Calculations with r2SCAN in VASP were carried out for 13 films with (11-20) faces. The table lists the resulting mean nearest-neighbour distance and ionisation energy.

| crystal | crystal structure | film | mean nearest-neighbour distance (Å) | ionisation energy (eV) |
|---|---|---|---|---|
| ScAlO3(11-20) | R3c | 5.1 Å | 1.88 | 6.7 |
| KNO3(11-20) | R3m | 8.3 Å | 1.56 | 6.4 |
| ZnS(11-20) | R3m | 5.7 Å | 2.27 | 6.4 |
| Al2AsP(11-20) | R3m | 3.9 Å | 2.32 | 6.1 |
| ZnHgSeS(11-20) | R3m | 8.1 Å | 2.39 | 5.9 |
| ZnHgTeSe(11-20) | R3m | 8.6 Å | 2.51 | 5.6 |
| AlGaPN(11-20) | P3m1 | 5.2 Å | 1.98 | 5.6 |
| KInS2(11-20) | R-3m | 3.9 Å | 2.68 | 5.5 |
| Ga2In3As3P2(11-20) | R3m | 8.3 Å | 2.47 | 5.3 |
| In5Sb3As2(11-20) | R3m | 6.7 Å | 2.73 | 4.9 |
| ScAl2InN4(11-20) | P3m1 | 8.3 Å | 1.91 | 4.9 |
| Ca2PI(11-20) | R-3m | 17.2 Å | 2.93 | 4.0 |
| K2PtSi2(11-20) | P-3m1 | 8.6 Å | 2.64 | 3.6 |

In most cases, the crystals with the higher ionisation energy showed the smaller mean nearest-neighbour distance. Against the tendency, ZnHgSeS(11-20) shows a higher ionisation energy than ScAl2InN4(11-20) (5.9 eV vs. 4.9 eV), while its mean nearest-neighbour distance is larger (2.39 Å vs. 1.91 Å). The tendency likewise did not hold for Al2AsP(11-20) and AlGaPN(11-20). The ionisation energy of Al2AsP(11-20) was higher at 6.1 eV, compared with 5.6 eV for AlGaPN(11-20), while its mean nearest-neighbour distance was larger, at 2.32 Å compared with 1.98 Å. Of all entries, Ca2PI(11-20) had the largest mean nearest-neighbour distance (2.93 Å) and KNO3(11-20) the smallest (1.56 Å). AlGaPN(11-20) (5.6 eV) and KInS2(11-20) (5.5 eV) were nearly equal in ionisation energy. The mean nearest-neighbour distance, however, was 1.98 Å for AlGaPN(11-20) and 2.68 Å for KInS2(11-20).